### Aluminium vacancies in crystals that contain nitrogen: maximum atomic spin moment and maximum gap near the Fermi level

This table gives calculated maximum atomic spin moment and maximum gap near the Fermi level of 8 aluminium vacancies in crystals that contain nitrogen. The calculations were done with HSE06@PBE in GPAW 26.7.0. The calculations start from structures that had already been relaxed with PBEsol.

| crystal | crystal structure | defect | max. spin moment of an atom (μB) | max. gap near the Fermi level (eV) |
|---|---|---|---|---|
| Al7GaN8 | Cm | Al vacancy (site 2 of 7), cell of 31 atoms | 0.169 | 3.069 |
| GaAl3N4 | Pmn2_1 | Al vacancy (site 2 of 3), cell of 31 atoms | 0.170 | 2.773 |
| AlN | wurtzite | Al vacancy, cell of 35 atoms | 0.221 | 3.208 |
| AlGa2N3 | I-4m2 | Al vacancy, cell of 29 atoms | 0.223 | 1.873 |
| Al2GaN3 | Cmc2_1 | Al vacancy (site 1 of 2), cell of 47 atoms | 0.227 | 2.484 |
| Ga3AlN4 | P-43m | Al vacancy, cell of 31 atoms | 0.227 | 1.761 |
| GaAlN2 | P3m1 | Al vacancy, cell of 35 atoms | 0.236 | 2.219 |
| Al2Ga2InN5 | Cm | Al vacancy (site 2 of 2), cell of 29 atoms | 0.258 | 0.979 |

No crystal in the table exceeds the maximum gap near the Fermi level of the Al vacancy in AlN, 3.208 eV, and none falls below that of the Al vacancy in Al2Ga2InN5, 0.979 eV. A larger maximum gap near the Fermi level tends to come with a smaller maximum atomic spin moment. The Al vacancy in Al2GaN3 and the Al vacancy in AlGa2N3 go against this. The Al vacancy in Al2GaN3 has the larger maximum gap near the Fermi level (2.484 eV against 1.873 eV), yet its maximum atomic spin moment, 0.227 μB, is larger than that of the Al vacancy in AlGa2N3, 0.223 μB.